For this numerical experiment the effective hole mass and band gap of 10 crystals that contain magnesium were calculated with PBE, using VASP, and the results are collected in the following table. Unlike the other columns, the mean atomic mass was not calculated but derived from the formula of each crystal.

```
crystal	structure	mean atomic mass (u)	hole mass (mₑ)	band gap (eV)
MgTi2Hg3Se8	C2	96.7	1.1	0.565
Mg3Cd3TeS5	P31m	58.2	0.5	1.649
MgZn4Se4S	R3m	63.4	0.3	1.353
MgAl2N2	R-3m	21.3	0.7	0.725
Mg3Zn3Cd2O8	P3m1	38.9	0.7	0.672
Mg5ZnS6	Cmmm	31.6	0.6	1.343
Mg2Ge2As3P	C2	56.2	0.2	0.782
SrLi8MgB4O12	P2/m	15.5	5.7	4.565
Mg5TeSe2S2	I-4m2	47.1	0.7	1.832
MgZn6O7	Cm	37.8	0.5	0.918
```

In the present set, the mean atomic mass varies without any clear dependence on the band gap. The band gap spans a range from 0.565 eV for MgTi2Hg3Se8 up to 4.565 eV for SrLi8MgB4O12. The band gaps obtained here with PBE are likely smaller than measured ones, as is usual for this method. The calculations leave open whether each crystal can be made in practice, and some of them exist only on paper.